# Density of states near the Fermi level and net spin moment per atom of films with (11-20) faces

For 10 films with (11-20) faces, the table gives the density of states near the Fermi level and net spin moment per atom as calculated with r2SCAN in VASP. Before these calculations, the structures had been relaxed with another method, PBEsol.

```json
[
  {"crystal": "Cs2TiPCl(11-20)", "crystal structure": "P-6m2", "film": "8.5 Å", "DOS within 0.2 eV of the Fermi level (states/eV per atom)": 0.198, "net moment per atom (μB)": 0.4},
  {"crystal": "CrCuSe2(11-20)", "crystal structure": "R3m", "film": "7.4 Å", "DOS within 0.2 eV of the Fermi level (states/eV per atom)": 0.180, "net moment per atom (μB)": 0.8},
  {"crystal": "SrMn2P2(11-20)", "crystal structure": "P-3m1", "film": "7.5 Å", "DOS within 0.2 eV of the Fermi level (states/eV per atom)": 0.576, "net moment per atom (μB)": 1.3},
  {"crystal": "Fe2Si(11-20)", "crystal structure": "P-3m1", "film": "3.9 Å", "DOS within 0.2 eV of the Fermi level (states/eV per atom)": 0.741, "net moment per atom (μB)": 1.6},
  {"crystal": "MnAlPt(11-20)", "crystal structure": "P6_3/mmc", "film": "4.3 Å", "DOS within 0.2 eV of the Fermi level (states/eV per atom)": 0.666, "net moment per atom (μB)": 1.4},
  {"crystal": "Al2Co(11-20)", "crystal structure": "CdI2 type", "film": "6.9 Å", "DOS within 0.2 eV of the Fermi level (states/eV per atom)": 0.586, "net moment per atom (μB)": 0.4},
  {"crystal": "CaMn2P2(11-20)", "crystal structure": "P-3m1", "film": "5.6 Å", "DOS within 0.2 eV of the Fermi level (states/eV per atom)": 0.549, "net moment per atom (μB)": 1.2},
  {"crystal": "MnSb(11-20)", "crystal structure": "NiAs type", "film": "4.0 Å", "DOS within 0.2 eV of the Fermi level (states/eV per atom)": 0.490, "net moment per atom (μB)": 1.7},
  {"crystal": "SrMn2As2(11-20)", "crystal structure": "P-3m1", "film": "7.9 Å", "DOS within 0.2 eV of the Fermi level (states/eV per atom)": 0.494, "net moment per atom (μB)": 1.5},
  {"crystal": "NbCrAlC(11-20)", "crystal structure": "P-6m2", "film": "7.4 Å", "DOS within 0.2 eV of the Fermi level (states/eV per atom)": 0.534, "net moment per atom (μB)": 0.5}
]
```

The density of states near the Fermi level of SrMn2P2(11-20) (0.576 states/eV per atom) is close to that of Al2Co(11-20) (0.586 states/eV per atom). Their net spin moment per atom, however, differs clearly: 1.3 μB for SrMn2P2(11-20), 0.4 μB for Al2Co(11-20). Sorting by density of states near the Fermi level does not bring the net spin moment per atom into any recognisable order for this set. The 5 crystals that contain manganese have a mean net spin moment per atom of 1.4 μB. For the others, the mean is 0.7 μB.